Here we look at 16 point defects in crystals that contain zirconium. For each one the table gives maximum atomic spin moment and maximum gap near the Fermi level, calculated with PBEsol using the unnamed code.

\begin{tabular}{lrrrr}
\hline
crystal & crystal structure & defect & max. spin moment of an atom (μB) & max. gap near the Fermi level (eV) \\
\hline
ScZrTaO6 & P4\_2nm & Ta vacancy, cell of 35 atoms & 0.95 & 2.162 \\
Zr3GeO8 & Cmmm & Zr vacancy (site 1 of 2), cell of 23 atoms & 0.84 & 2.516 \\
Zr2AuIrSn2 & R3m & Fe-doped, cell of 24 atoms & 0.73 & 0.907 \\
Zr2HfTiO8 & C222 & 16.7\% V & 0.72 & 2.231 \\
Ba2ZrTiO6 & Pmm2 & Ti vacancy, cell of 39 atoms & 0.64 & 2.736 \\
ZrHfGe2O8 & I-4 & Ge vacancy (site 1 of 2), cell of 23 atoms & 0.63 & 3.445 \\
ZrHfO4 & P-4m2 & Zr vacancy, cell of 23 atoms & 0.61 & 3.096 \\
ZrHfTiGeO8 & I-4 & Ge vacancy, cell of 59 atoms & 0.61 & 2.471 \\
Mg2ZrO4 & I-42d & 12.5\% N & 0.59 & 2.110 \\
ZrSiO4 & I4\_1/a & 3.12\% N & 0.48 & 2.901 \\
BaZrO3 & cubic perovskite & P-doped, cell of 40 atoms & 0.43 & 1.373 \\
ZrTi3O8 & Pmm2 & O vacancy (site 5 of 6), cell of 47 atoms & 0.36 & 2.456 \\
ZrO2 & Pca2\_1 & 12.5\% Cd & 0.26 & 3.758 \\
ZrHfGeSnO8 & I-4 & Al-doped, cell of 48 atoms & 0.10 & 3.482 \\
ZrHfSO3 & Pmm2 & Zr interstitial, cell of 25 atoms & 0.01 & 1.213 \\
Ba4Zr3SnO12 & P4/mmm & O vacancy (site 2 of 5), cell of 39 atoms & 0.01 & 2.353 \\
\hline
\end{tabular}

Although the Ge vacancy in ZrHfGe2O8 and Al-doped ZrHfGeSnO8 agree closely in maximum gap near the Fermi level (3.445 eV against 3.482 eV), they differ clearly in maximum atomic spin moment. The values are 0.63 μB and 0.10 μB. Put the maximum gap near the Fermi level column next to the maximum atomic spin moment column and no pattern appears. In this set there is no clear link between them. Of the crystals in the table, 3 contain tin. These have a mean maximum atomic spin moment of 0.28 μB. The other crystals have a mean of 0.55 μB.